This memo covers 12 point defects in crystals that contain arsenic. For each one the table gives the maximum shift of a host atom and outward shift of the neighbours, calculated with SevenNet-0+D3(BJ) in SevenNet.

| crystal | crystal structure | defect | max. shift of a host atom (Å) | mean outward shift of neighbours (Å) |
|---|---|---|---|---|
| Ga3InAs4 | P-43m | Ga vacancy, cell of 31 atoms | 0.32 | -0.31 |
| GaInAs2 | R3m | In vacancy, cell of 27 atoms | 0.48 | -0.44 |
| Al5GaAs3P3 | P3m1 | P-on-As antisite (site 2 of 3), cell of 48 atoms | 0.09 | -0.07 |
| Al2InAsP2 | P3m1 | Al vacancy (next to 1 As and 3 P), cell of 23 atoms | 0.42 | -0.25 |
| Al4GaInAs2P4 | C2 | Al-on-Ga antisite, cell of 48 atoms | 0.02 | -0.01 |
| Al2SbAs | P3m1 | Al vacancy (next to 3 As and 1 Sb), cell of 35 atoms | 0.28 | -0.17 |
| AlGaAsP | R3m | As vacancy, cell of 27 atoms | 0.46 | -0.43 |
| Ga5Sb2As3 | R3m | As vacancy (site 2 of 3), cell of 29 atoms | 0.57 | -0.43 |
| ZnGeAs2 | I-42d | Zn vacancy, cell of 31 atoms | 0.32 | -0.31 |
| BAs | zinc blende | B vacancy, cell of 53 atoms | 0.06 | -0.06 |
| In2AsP | Pm | P-on-In antisite (site 6 of 6), cell of 24 atoms | 0.24 | -0.22 |
| In3As2P | I-4m2 | In-on-P antisite, −1.5% biaxial strain in the (001) plane, cell of 30 atoms | 0.18 | 0.18 |

- The data show an inverse link between maximum shift of a host atom and outward shift of the neighbours, although some crystals may not follow it.
- An example against the trend: the In-on-P antisite in In3As2P has a larger maximum shift of a host atom than the B vacancy in BAs, 0.18 Å compared with 0.06 Å, and still a larger outward shift of the neighbours, 0.18 Å compared with -0.06 Å.
- I find the largest maximum shift of a host atom for the As vacancy in Ga5Sb2As3, 0.57 Å, and the smallest maximum shift of a host atom for the Al-on-Ga antisite in Al4GaInAs2P4, 0.02 Å.